Calculated transverse speed of sound and bulk modulus for crystals of space group C2/m

This section reports calculated transverse speed of sound and bulk modulus for 8 crystals of space group C2/m. All values come from MACE-MPA-0+D3(BJ) calculations carried out in MACE.

```
crystal       transverse speed of sound (km/s)  bulk modulus (GPa)
Sr4MgZnB4O12                             3.434              107.96
LaAlAu2O4                                2.027              112.75
LaTaPb2O6                                2.049              122.93
ScIn2Cu3O6                               2.417              127.15
ScGaO3                                   3.877              154.19
Mg5Zn2O7                                 4.787              164.47
YSc9Ga2N12                               5.306              207.67
Sc4AlInN6                                5.320              218.58
```

- At 218.58 GPa, the bulk modulus of Sc4AlInN6 exceeds that of every other entry, and at 107.96 GPa, the bulk modulus of Sr4MgZnB4O12 is below all the rest.
- Taken as a whole, the table suggests that a higher transverse speed of sound usually accompanies a higher bulk modulus.
- LaTaPb2O6 and Sr4MgZnB4O12 illustrate an exception: the bulk modulus of LaTaPb2O6 (122.93 GPa) is higher than that of Sr4MgZnB4O12 (107.96 GPa), but the transverse speed of sound of LaTaPb2O6 (2.049 km/s) is lower than that of Sr4MgZnB4O12 (3.434 km/s).
- Among the crystals that contain scandium, 4 in all, the mean bulk modulus comes to 176.90 GPa, whereas the other entries give a mean of 127.03 GPa.